Calculations with SevenNet-0 in SevenNet provided the shear modulus, lattice parameter a and Poisson's ratio of 8 crystals of space group P6_3mc that contain carbon, which are summarized in the table below.

```
crystal  shear modulus (GPa)  a (Å)  Poisson's ratio
CuSeCN                   8.1   4.00             0.38
HfSiC2                  68.3   3.37             0.34
ScNbInC                 39.4   3.26             0.35
ZrSi2C3                 67.2   3.24             0.35
TaSiC2                  71.0   3.22             0.34
NbSiC2                  67.3   3.22             0.34
WSiC2                   54.0   3.11             0.39
SiC                    122.5   3.09             0.25
```

At the upper end of the Poisson's ratio column stands WSiC2 with 0.39. At the lower end stands SiC with 0.25. The shear modulus and the Poisson's ratio tend to move in opposite directions: a higher shear modulus usually comes with a lower Poisson's ratio. Against this trend, WSiC2 has a higher shear modulus than CuSeCN (54.0 GPa versus 8.1 GPa), and still the Poisson's ratio of WSiC2 is higher: 0.39 against 0.38.